## A table of elastic constant C12, elastic constant C13 and Young's modulus for crystals of space group R-3m that contain bromine

For this exercise we take 6 crystals of space group R-3m that contain bromine and tabulate their elastic constant C12, elastic constant C13 and Young's modulus, values that were calculated with MACE-MPA-0 using MACE.

<table>
<tr><th>crystal</th><th>C12 (GPa)</th><th>C13 (GPa)</th><th>Young's modulus (GPa)</th></tr>
<tr><td>SrCaBr4</td><td>21.4</td><td>28.38</td><td>21</td></tr>
<tr><td>Sn8Sb4Br3Cl</td><td>25.9</td><td>25.10</td><td>26</td></tr>
<tr><td>Sn8Sb4BrCl3</td><td>27.5</td><td>24.92</td><td>24</td></tr>
<tr><td>Mg2PBr</td><td>36.0</td><td>21.67</td><td>49</td></tr>
<tr><td>Mg2AsBr</td><td>32.2</td><td>19.24</td><td>35</td></tr>
<tr><td>CsIBr2</td><td>10.6</td><td>4.13</td><td>10</td></tr>
</table>

The Young's modulus is highest for Mg2PBr, at 49 GPa, and lowest for CsIBr2, at 10 GPa. Broadly speaking, the crystals with a higher Young's modulus are also those with a higher elastic constant C12, though the link is a tendency rather than a rule. Sn8Sb4Br3Cl and Sn8Sb4BrCl3 go against this tendency. Sn8Sb4Br3Cl has the higher Young's modulus (26 GPa against 24 GPa), yet its elastic constant C12 is lower: 25.9 GPa against 27.5 GPa.